# Lattice parameter c, elastic constant C13, transverse speed of sound and shear modulus in crystals of space group R3

Calculated with PBEsol in the unnamed plane-wave code: lattice parameter c, elastic constant C13, transverse speed of sound and shear modulus of 6 crystals of space group R3.

```
crystal    c (Å)  C13 (GPa)  transverse speed of sound (km/s)  shear modulus (GPa)
AlIn6Sb7  11.187         26                              1.93                   21
GaIn6Sb7  11.187         25                              1.95                   22
In6BSb7   10.950         28                              1.97                   23
GaIn6As7  10.437         33                              2.23                   28
GaIn6P7   10.071         39                              2.71                   35
CdBiO3    14.738         76                              2.03                   35
```

- Crystals with a higher transverse speed of sound mostly have a higher shear modulus as well.
- GaIn6As7 and CdBiO3 go against this. GaIn6As7 has the higher transverse speed of sound (2.23 km/s against 2.03 km/s), yet its shear modulus is lower: 28 GPa against 35 GPa.
- 2.71 km/s for GaIn6P7 is the highest transverse speed of sound listed. The lowest is 1.93 km/s, for AlIn6Sb7.
- Down the group the transverse speed of sound drops without a break: GaIn6P7 2.71 km/s, GaIn6As7 2.23 km/s, GaIn6Sb7 1.95 km/s.
- Of the crystals listed, 3 contain antimony. For them the transverse speed of sound averages 1.95 km/s. The remaining crystals average 2.32 km/s.